### Table of mean nearest-neighbour distance and surface energy: films that contain scandium

The table gives mean nearest-neighbour distance and surface energy for 9 films that contain scandium, calculated with PET-OMat-S in UPET 0.3.1.

<table>
<tr><th>crystal</th><th>crystal structure</th><th>film</th><th>mean nearest-neighbour distance (Å)</th><th>surface energy (J/m²)</th></tr>
<tr><td>Sc2Sb(101)</td><td>P4/nmm</td><td>11.0 Å</td><td>2.94</td><td>1.25</td></tr>
<tr><td>Sc2ZnAl(110)</td><td>Heusler</td><td>4.7 Å</td><td>2.85</td><td>1.26</td></tr>
<tr><td>ScGaAu(11-20)</td><td>P6_3mc</td><td>8.9 Å</td><td>2.70</td><td>1.35</td></tr>
<tr><td>Y2Sc2InN5(100)</td><td>C2/m</td><td>14.4 Å</td><td>2.22</td><td>2.43</td></tr>
<tr><td>YSc2AlInN5(010)</td><td>Imm2</td><td>4.6 Å</td><td>2.17</td><td>0.80</td></tr>
<tr><td>Sc3GaN4(100)</td><td>I4/mmm</td><td>9.0 Å</td><td>2.16</td><td>0.99</td></tr>
<tr><td>ScIn2N3(100)</td><td>Cmc2_1</td><td>10.7 Å</td><td>2.11</td><td>1.34</td></tr>
<tr><td>YScO3(100)</td><td>Pnma</td><td>11.5 Å</td><td>2.09</td><td>1.18</td></tr>
<tr><td>ScB2(11-20)</td><td>P6/mmm</td><td>10.9 Å</td><td>1.99</td><td>2.85</td></tr>
</table>

Of all entries, ScB2(11-20) has the highest surface energy (2.85 J/m²) and YSc2AlInN5(010) the lowest (0.80 J/m²). Across these crystals, surface energy and mean nearest-neighbour distance appear unrelated. For ScGaAu(11-20) and ScIn2N3(100) the surface energies are nearly equal, 1.35 J/m² and 1.34 J/m², while the mean nearest-neighbour distances differ clearly, 2.70 Å and 2.11 Å.